Listed here are the minimum optical phonon frequency, volume per atom and maximum zone-centre phonon frequency without LO shift of 10 crystals that contain lithium. Each value was computed with PET-OMat-S in UPET 0.3.1.

```
crystal               min. optical phonon at Γ (cm⁻¹)  volume per atom (Å³)  max. phonon at Γ, no LO shift (cm⁻¹)
NaLi2HfCuSe4 (P-42m)                            61.64                 26.53                                   355
LiSbTe2 (R-3m)                                  36.20                 28.77                                   212
CsLi2CuS2 (P-6m2)                             −200.32                 23.10                                   299
K2LiFeH6 (P4/mmm)                              114.18                 11.93                                  1650
LiInCuAu (F-43m)                                89.34                 15.94                                   347
Li2FeCl4 (Cmmm)                                 95.73                 19.53                                   330
LiSb2 (Cmcm)                                   −67.55                 24.70                                   290
LiYTa (P6_3/mmc)                                53.84                 20.90                                   395
LiAlGe (I4_1md)                                 37.92                 20.74                                   380
LiMnSnO4 (Pmc2_1)                               83.99                 11.69                                   669
```

The minimum optical phonon frequency is highest for K2LiFeH6 (114.18 cm⁻¹) and lowest for CsLi2CuS2 (−200.32 cm⁻¹). The volume per atom and the minimum optical phonon frequency tend to run opposite. A larger volume per atom usually comes with a lower minimum optical phonon frequency. NaLi2HfCuSe4 and CsLi2CuS2 go against this. The volume per atom of NaLi2HfCuSe4 is larger, 26.53 Å³ against 23.10 Å³. Yet its minimum optical phonon frequency is higher, 61.64 cm⁻¹ against −200.32 cm⁻¹.

Read negative values in the phonon table as imaginary frequencies. Any imaginary frequency marks the structure as unstable in this form.